**Results for crystals of space group Pmm2 that contain oxygen: effective electron mass, band gap and formation energy**

r2SCAN calculations in VASP gave the effective electron mass, band gap and formation energy listed here for 12 crystals of space group Pmm2 that contain oxygen.

| crystal | electron mass (mₑ) | band gap (eV) | formation energy (eV/atom) |
|---|---|---|---|
| BaSrZr2O6 | 0.5 | 3.79 | -3.6249 |
| Ba2HfTiO6 | 1.8 | 2.74 | -3.5979 |
| Ba3ZrTi2O9 | 0.8 | 2.57 | -3.5110 |
| BaHf2SnO6 | 0.9 | 3.62 | -3.2461 |
| BaZr2PbO6 | 0.7 | 3.89 | -3.2004 |
| LiZr2AlO6 | 0.6 | 2.79 | -3.0976 |
| Ba2TiSnO6 | 0.4 | 2.68 | -2.9761 |
| Zr2AlAgO6 | 0.5 | 2.10 | -2.8308 |
| ZrHfSn2O6 | 0.3 | 1.64 | -2.6828 |
| Mg2TiSnO6 | 0.5 | 2.92 | -2.4850 |
| LaNbPb2O6 | 0.4 | 2.20 | -2.4367 |
| ZrSiGe2O6 | 0.4 | 2.03 | -2.1979 |

A tendency showed between formation energy and effective electron mass: as one rose, the other mostly fell. Against this tendency, BaHf2SnO6 had a higher formation energy than BaSrZr2O6 (-3.2461 eV/atom and -3.6249 eV/atom) but a larger effective electron mass (0.9 mₑ and 0.5 mₑ). Averaged over the 6 crystals that contain barium, the formation energy was -3.3594 eV/atom. For the rest it was -2.6218 eV/atom.